The table holds calculated gap between filled and empty levels and maximum atomic spin moment. It covers 7 point defects in crystals that contain oxygen. The calculations used rVV10 in VASP. Before these calculations, the structures were relaxed with r2SCAN.

```
crystal  crystal structure                             defect  gap between filled and empty levels (eV)  max. spin moment of an atom (μB)
MgSiO3                 R-3         Ga-doped, cell of 40 atoms                                     0.000                              0.09
ZrO2                Pca2_1                           12.5% Ca                                     0.000                              0.00
LaYH6O6                P-6  Li interstitial, cell of 29 atoms                                     0.038                              0.05
SrTiO3              I4/mcm         Ba-doped, cell of 40 atoms                                     0.053                              0.24
GaBO3                 R-3c         Ge-doped, cell of 40 atoms                                     0.129                              0.35
SiO2              P4_12_12         Pd-doped, cell of 24 atoms                                     0.264                              0.74
Sr3P2O8               R-3m                            12.5% F                                     0.908                              0.28
```

The largest maximum atomic spin moment belongs to Pd-doped SiO2, at 0.74 μB. The smallest maximum atomic spin moment belongs to ZrO2 with 12.5% Ca, at 0.00 μB. In most cases a larger maximum atomic spin moment goes with a larger gap between filled and empty levels. This is a tendency, not a law. Compare Ga-doped MgSiO3 and the Li interstitial in LaYH6O6. The maximum atomic spin moment of Ga-doped MgSiO3 is larger: 0.09 μB against 0.05 μB. But its gap between filled and empty levels is smaller: 0.000 eV against 0.038 eV.